This section reports calculated band gap, surface energy and mean nearest-neighbour distance for 21 films that contain oxygen. All values were obtained with HSE06 as implemented in the unnamed plane-wave code.

| crystal | crystal structure | film | band gap (eV) | surface energy (J/m²) | mean nearest-neighbour distance (Å) |
|---|---|---|---|---|---|
| Mg2V2O7(110) | C2/m | 15.1 Å | 4.4 | 0.505 | 1.7552 |
| YVO4(101) | I4_1/a | 13.7 Å | 4.7 | 0.936 | 1.7931 |
| SrO2(100) | Cmcm | 7.7 Å | 3.9 | 0.393 | 1.8012 |
| MgVO3(010) | Cmcm | 5.1 Å | 3.5 | 0.814 | 1.8078 |
| SrCoGe2O6(001) | C2/c | 5.3 Å | 3.8 | 0.987 | 1.8209 |
| CoAs2O6(10-11) | P-31m | 12.1 Å | 3.8 | 0.941 | 1.8211 |
| ZnAlNO(100) | Pca2_1 | 11.0 Å | 3.0 | 1.626 | 1.8276 |
| TeO2(100) | P2_12_12_1 | 8.6 Å | 3.8 | 0.471 | 1.8583 |
| Ga2O3(010) | Pbcn | 5.0 Å | 2.9 | 1.465 | 1.8689 |
| TiZnO3(10-11) | R-3 | 4.2 Å | 4.7 | 0.726 | 1.8721 |
| NbGaO4(010) | P2/c | 16.7 Å | 4.5 | 1.139 | 1.8899 |
| ScTaO4(110) | P2/c | 11.0 Å | 4.9 | 1.523 | 1.9043 |
| AlAgO2(10-10) | P6_3/mmc | 12.5 Å | 2.5 | 0.824 | 1.9398 |
| Ti3Pb2O8(110) | C2/m | 16.0 Å | 3.5 | 0.539 | 1.9471 |
| ScZrTaO6(100) | P4_2nm | 7.2 Å | 5.0 | 1.198 | 1.9507 |
| LaTaO4(110) | Cmc2_1 | 3.8 Å | 5.6 | 0.726 | 1.9527 |
| La2MgMnO6(11-20) | R-3 | 11.0 Å | 3.2 | 1.195 | 1.9784 |
| HfO2(101) | P4_2/nmc | 8.8 Å | 6.0 | 1.197 | 2.0685 |
| SrCa4O5(010) | C2/m | 5.1 Å | 2.5 | 1.653 | 2.2908 |
| LaBiTeO2(100) | I4mm | 4.0 Å | 2.3 | 0.546 | 2.3349 |
| Sr3SiO(100) | Pnma | 10.6 Å | 0.5 | 0.600 | 2.6306 |

The largest mean nearest-neighbour distance in the table belongs to Sr3SiO(100) (2.6306 Å), the smallest to Mg2V2O7(110) (1.7552 Å). Sorting the crystals by band gap does not bring out any consistent trend in the mean nearest-neighbour distance.